**Formation energy, density, bulk modulus and longitudinal speed of sound for crystals that contain bromine**

The calculations covered 11 crystals that contain bromine. They were done in UPET 0.3.1 with PET-MAD-S 1.6. The table records the formation energy, density, bulk modulus and longitudinal speed of sound for each.

| crystal | structure | formation energy (eV/atom) | density (g/cm³) | bulk modulus (GPa) | longitudinal speed of sound (km/s) |
|---|---|---|---|---|---|
| Cu4I3Br | P-43m | -0.3332 | 5.7 | 47.15 | 3.410 |
| AlCuBrN | I2_12_12_1 | -0.6623 | 4.7 | 87.98 | 5.495 |
| Mg2AsBr | R3m | -0.9530 | 2.9 | 29.68 | 3.978 |
| Cs4Au4I3Br9 | Amm2 | -1.1198 | 5.5 | 15.04 | 2.006 |
| Cs2Pb2I3Br3 | Pmc2_1 | -1.4833 | 5.1 | 13.62 | 2.035 |
| Li4AgBr2Cl3 | Immm | -1.6899 | 3.4 | 33.81 | 3.934 |
| Pb2BrClF2 | P4mm | -1.9967 | 7.3 | 44.78 | 3.094 |
| Cs2IBr | P4/mmm | -2.0158 | 4.4 | 12.67 | 2.340 |
| CsBr | rock salt | -2.1282 | 3.6 | 10.50 | 2.218 |
| CsBr | CsCl type | -2.1366 | 4.4 | 13.56 | 2.472 |
| Na4BrF3 | Pm-3m | -2.4775 | 2.8 | 34.78 | 4.690 |

Of all the crystals, AlCuBrN reached the highest longitudinal speed of sound: 5.495 km/s. Cs4Au4I3Br9 had the lowest longitudinal speed of sound: 2.006 km/s. Bulk modulus and longitudinal speed of sound tended to rise together. A higher bulk modulus usually came with a higher longitudinal speed of sound. Compare Cs4Au4I3Br9 with Cs2IBr. The bulk modulus of Cs4Au4I3Br9 was 15.04 GPa, that of Cs2IBr was 12.67 GPa. The longitudinal speed of sound came to 2.006 km/s and 2.340 km/s. So the longitudinal speed of sound of Cs4Au4I3Br9 was lower, against the tendency. The mean longitudinal speed of sound was 2.214 km/s for the 5 crystals that contain caesium. It was 4.100 km/s for all other crystals.